### Calculated volume per atom and density of crystals of space group I-42d

This page gives calculated volume per atom and density for 12 crystals of space group I-42d. The calculations were done in SevenNet at the SevenNet-0 level. The mean atomic mass in the table comes straight from the formula, not from the calculations.

| crystal | volume per atom (Å³) | mean atomic mass (u) | density (g/cm³) |
|---|---|---|---|
| AlCuSe2 | 22.240 | 62.1 | 4.6 |
| Si2GeC | 14.947 | 35.2 | 3.9 |
| ZnSnSb2 | 32.638 | 106.9 | 5.4 |
| TlCuSe2 | 26.589 | 106.5 | 6.6 |
| Ga2GeS | 22.877 | 61.0 | 4.4 |
| CdSnP2 | 26.284 | 73.3 | 4.6 |
| ZnSiAs2 | 22.467 | 60.8 | 4.5 |
| GeS2 | 25.075 | 45.6 | 3.0 |
| InCuSe2 | 25.432 | 84.1 | 5.5 |
| ZnCuO2 | 12.111 | 40.2 | 5.5 |
| GaCuSe2 | 22.614 | 72.8 | 5.3 |
| MgZnO2 | 12.369 | 30.4 | 4.1 |

There is a rough trend that the density is higher where the mean atomic mass is higher. AlCuSe2 and ZnCuO2 do not follow this. The mean atomic mass of AlCuSe2 is higher (62.1 u versus 40.2 u), but its density of 4.6 g/cm³ is lower than the 5.5 g/cm³ of ZnCuO2. AlCuSe2 is the less dense of the two even though its atoms are heavier. The reason is that they take up more room, with a volume per atom of 22.240 Å³ against 12.111 Å³ for ZnCuO2. Likewise, GeS2 has the higher mean atomic mass when set against MgZnO2 (45.6 u and 30.4 u), yet its density is lower, with 3.0 g/cm³ for GeS2 and 4.1 g/cm³ for MgZnO2. Why is GeS2 less dense than MgZnO2 when its atoms are heavier? They take up more room, at 25.075 Å³ per atom against 12.369 Å³, and that more than offsets the extra mass. TlCuSe2 comes out with the highest density, at 6.6 g/cm³, while GeS2 has the lowest density, at 3.0 g/cm³. The density increases steadily as we step down the group: AlCuSe2 4.6 g/cm³, GaCuSe2 5.3 g/cm³, InCuSe2 5.5 g/cm³, TlCuSe2 6.6 g/cm³. Looking at the 3 crystals that contain germanium, their density averages 3.8 g/cm³. The other crystals average 5.1 g/cm³.